The table lists the elastic constant C33, maximum zone-centre phonon frequency without LO shift and elastic constant C12 of 14 crystals that contain nickel, as calculated with SevenNet-0 in SevenNet.

```
crystal               C33 (GPa)  max. phonon at Γ, no LO shift (cm⁻¹)  C12 (GPa)
Fe2Co3Ni3 (P4mm)          174.9                                 250.6        142
ZnNiTe2 (P-3m1)            82.6                                 175.7         83
In4NiAg (I422)             70.2                                 146.1         57
Co3Ni3Pd (R3m)            342.9                                 289.0        192
Ni2CuAg3Sn2 (P-4m2)       117.8                                 173.4         93
Fe3Co2Ni7 (P-4m2)         193.5                                 272.6        147
La2NiSiO6 (P4/mmm)        302.5                                 828.1        101
Co6NiPt (P4/mmm)          239.3                                 236.9        190
Ti2Ta2NbNi5 (P4/mmm)      213.4                                 207.2        199
Fe2NiPt (P3m1)            393.4                                 298.5        233
Al2NiRh (P4/mmm)          219.4                                 372.4        172
Ti2Nb2Co5Ni (P4/mmm)      197.6                                 222.3        188
Al4Ni3Cu (P4/mmm)         161.4                                 328.4        131
MgNiO2 (P3m1)             250.0                                 506.0        110
```

Of all crystals in the table, In4NiAg has the lowest elastic constant C12 (57 GPa) and Fe2NiPt the highest (233 GPa). A tendency can be seen for the elastic constant C33 to be higher in crystals whose elastic constant C12 is higher. Ti2Nb2Co5Ni and La2NiSiO6 go against this. Although the elastic constant C12 of Ti2Nb2Co5Ni (188 GPa) is higher than that of La2NiSiO6 (101 GPa), a lower elastic constant C33 is obtained for Ti2Nb2Co5Ni: 197.6 GPa against 302.5 GPa.